Using VASP 6.6.1 with optB88-vdW, the elastic constant C44 and Young's modulus were calculated for 8 crystals that contain indium, and the table below gives the values.

| crystal | structure | C44 (GPa) | Young's modulus (GPa) |
|---|---|---|---|
| LiInAg2 | Heusler | 35 | 44 |
| InSb | zinc blende | 24 | 48 |
| InMo3 | P4/mmm | 93 | 177 |
| InN | rock salt | 118 | 244 |
| Ta3In | P4/mmm | 92 | 186 |
| YIn3 | Cu3Au type | 25 | 63 |
| InP | zinc blende | 40 | 78 |
| Ga2InSbAs2 | P3m1 | 25 | 71 |

A tendency can be seen for the elastic constant C44 to be higher in crystals whose Young's modulus is higher. Against this trend, YIn3 has a higher Young's modulus than LiInAg2 (63 GPa and 44 GPa), but an elastic constant C44 that is lower, 25 GPa as opposed to 35 GPa. With 118 GPa, InN shows the highest elastic constant C44 of the set, whereas InSb, at 24 GPa, shows the lowest elastic constant C44.